## Calculated mean nearest-neighbour distance and minimum direct gap of single layers that contain bromine

Calculations with PBE in Quantum ESPRESSO 7.5 provided the mean nearest-neighbour distance and minimum direct gap of the 9 single layers that contain bromine in the table.

\begin{tabular}{lrr}
\hline
crystal & mean nearest-neighbour distance (Å) & minimum direct gap (eV) \\
\hline
WPBr & 2.522 & 0.372 \\
As2I3Br2Cl & 2.682 & 2.412 \\
Tl2Pt4Bi3Br3 & 2.732 & 1.271 \\
Sb2I3Br2Cl & 2.854 & 2.482 \\
Bi2I3Br2Cl & 2.924 & 2.756 \\
CaBr2 & 2.925 & 5.275 \\
InBr & 3.027 & 2.436 \\
PbIBr & 3.146 & 2.999 \\
KBr & 3.291 & 4.436 \\
\hline
\end{tabular}

KBr has the largest mean nearest-neighbour distance of all entries, 3.291 Å, while WPBr has the smallest mean nearest-neighbour distance, 2.522 Å. The mean nearest-neighbour distance tends to increase with the minimum direct gap: crystals whose minimum direct gap is larger mostly have a larger mean nearest-neighbour distance. Although the minimum direct gap of Bi2I3Br2Cl (2.756 eV) is larger than that of InBr (2.436 eV), the mean nearest-neighbour distance of Bi2I3Br2Cl (2.924 Å) is smaller than that of InBr (3.027 Å).